This table gives calculated mean nearest-neighbour distance and band gap for 11 crystals of space group P-3m1 that contain sulfur. The method is LDA, and the calculations were done in Quantum ESPRESSO. The mean atomic mass is not a calculated result. It follows from the chemical formula.

```
crystal   mean atomic mass (u)  mean nearest-neighbour distance (Å)  band gap (eV)
Mg3SeS2                  36.00                                 2.60            1.9
MoSeS                    68.99                                 2.42            0.5
CdPb2S3                 103.83                                 2.80            0.5
ZrSeS                    67.42                                 2.57            0.2
MgPb2S3                  89.15                                 2.77            0.2
Sn3SeS2                  83.20                                 2.87            0.0
SnPb2S3                 104.88                                 2.88            0.0
LiTiS2                   29.73                                 2.44            0.0
Ba2TiVS6                 56.58                                 2.54            0.0
LiFeS2                   31.73                                 2.31            0.0
LiCrS2                   30.76                                 2.41            0.0
```

- SnPb2S3 has the largest mean nearest-neighbour distance in the table, 2.88 Å. The smallest mean nearest-neighbour distance belongs to LiFeS2, at 2.31 Å.
- There is a broad trend in the table. A higher mean atomic mass tends to go with a larger mean nearest-neighbour distance, though not in every case.
- Compare MoSeS with Mg3SeS2. With 68.99 u against 36.00 u, MoSeS has the higher mean atomic mass. Its mean nearest-neighbour distance, however, is smaller, at 2.42 Å against 2.60 Å.

With LDA, calculated band gaps tend to come out smaller than measured values.